This entry collects 12 sheets that contain selenium. For each one I list the mean nearest-neighbour distance and layer spacing, calculated in GPAW 26.7.0 at the LDA level.

```
crystal	form	mean nearest-neighbour distance (Å)	layer spacing (Å)
WSeS	3 layers	2.427	6.2071
GeSe	parallel, Ge over Ge	2.514	4.3730
GaSe	turned 180°, Se over Se	2.428	8.5888
HfSeS	3 layers	2.552	5.8474
WTeSe	parallel, Se over Te	2.573	7.4388
ZrSe2	2 layers	2.652	5.9441
WSe2	turned 180°, Se over W	2.507	6.3969
TaSe2	2 layers	2.567	6.3165
GaInSe2	parallel, Se over Ga	2.529	8.0273
Ni2TeSe	2 layers	2.355	5.3942
TiSe2	2 layers	2.511	5.8589
PtSe2	4 layers	2.493	4.7898
```

I get the smallest mean nearest-neighbour distance for Ni2TeSe (2.355 Å) and the largest mean nearest-neighbour distance for ZrSe2 (2.652 Å). Sorting by the mean nearest-neighbour distance does not bring the layer spacing into any recognisable order. For WSeS and GaSe the mean nearest-neighbour distance is almost the same (2.427 Å, 2.428 Å). The layer spacing is not: 6.2071 Å for WSeS, 8.5888 Å for GaSe.